The following table summarises density of states near the Fermi level and maximum atomic spin moment for 8 point defects in crystals that contain cobalt. The values were computed in VASP at the LAK level. The geometries were taken from an earlier relaxation with PBE.

```
crystal     crystal structure                                                defect  DOS within 0.4 eV of the Fermi level (states/eV per atom)  max. spin moment of an atom (μB)
Al2CoNi                  Imm2            Co vacancy (site 1 of 3), cell of 23 atoms                                                      0.350                              1.24
Co3Ir                P6_3/mmc                            Zn-doped, cell of 24 atoms                                                      0.716                              2.05
Co                        fcc                                               3.7% Ru                                                      0.624                              1.99
TaNbCo4                 F-43m                   Ta-on-Co antisite, cell of 24 atoms                                                      0.818                              1.72
TiNbCo4                 F-43m                             W-doped, cell of 24 atoms                                                      1.010                              1.74
Al4CoRhRu2             P4/mmm                                                25% Mo                                                      0.324                              1.80
Co2Ni9Pt               P4/mmm                                              11.1% Cu                                                      0.896                              2.12
Mn2CoSi                 F-43m  Mn vacancy (next to 4 Mn and 4 Si), cell of 31 atoms                                                      0.523                              3.56
```

For the crystals listed, the density of states near the Fermi level shows no clear dependence on the maximum atomic spin moment. Values of the maximum atomic spin moment range from 1.24 μB for the Co vacancy in Al2CoNi to 3.56 μB for the Mn vacancy in Mn2CoSi.